Below we give the volume per atom and c-axis product of resistivity and mean free path for 6 crystals of the CdI2 type, as calculated with LDA in SIESTA 5.4.2.

```
crystal  volume per atom (Å³)  c-axis product of resistivity and mean free path (×10⁻¹⁶ Ω m²)
TiSe2                    20.3                                                          44.799
TiTe2                    24.8                                                          40.052
PtTe2                    24.1                                                          16.732
Al2Cu                    13.9                                                          12.699
PdTe2                    23.8                                                          13.126
CuPt2                    13.6                                                           7.053
```

A larger c-axis product of resistivity and mean free path mostly goes with a larger volume per atom in this set. The trend does not hold for TiSe2 and PtTe2. Although the c-axis product of resistivity and mean free path of TiSe2 is larger (44.799 ×10⁻¹⁶ Ω m² against 16.732 ×10⁻¹⁶ Ω m²), its volume per atom is smaller (20.3 Å³ against 24.1 Å³). The volume per atom ranges from 13.6 Å³ for CuPt2 to 24.8 Å³ for TiTe2. We split the table into the 3 crystals that contain tellurium and the others. Their mean volume per atom is 24.2 Å³ and 15.9 Å³, respectively.